We calculated the density, volume per atom and minimum direct gap of 7 crystals of space group P-4m2 with r2SCAN+D3(BJ) in VASP 6.6.1. The table gives the values. The mean atomic mass was taken from the chemical formula and was not calculated.

| crystal | density (g/cm³) | volume per atom (Å³) | mean atomic mass (u) | minimum direct gap (eV) |
|---|---|---|---|---|
| MgCu2F12 | 3.3 | 12.66 | 25.29 | 0.490 |
| AlGa3P4 | 3.7 | 20.06 | 45.01 | 1.892 |
| MgAu2F12 | 4.8 | 15.02 | 43.08 | 1.745 |
| MgAg2F12 | 3.6 | 14.42 | 31.20 | 1.041 |
| MgCdTe2 | 4.8 | 33.87 | 97.98 | 2.059 |
| AlGa3Sb4 | 5.2 | 28.62 | 90.40 | 0.760 |
| InAlSb2 | 5.0 | 31.73 | 96.33 | 1.037 |

MgCdTe2 gave the largest volume per atom of all the crystals listed (33.87 Å³), and MgCu2F12 gave the smallest volume per atom (12.66 Å³). The volume per atom and the mean atomic mass put the crystals in exactly the same order. The 3 crystals that contain fluorine had a mean volume per atom of 14.03 Å³, against 28.57 Å³ for the remaining crystals. The volume per atom increased step by step along MgCu2F12 12.66 Å³, MgAg2F12 14.42 Å³, MgAu2F12 15.02 Å³, where only one element changed, going down its group.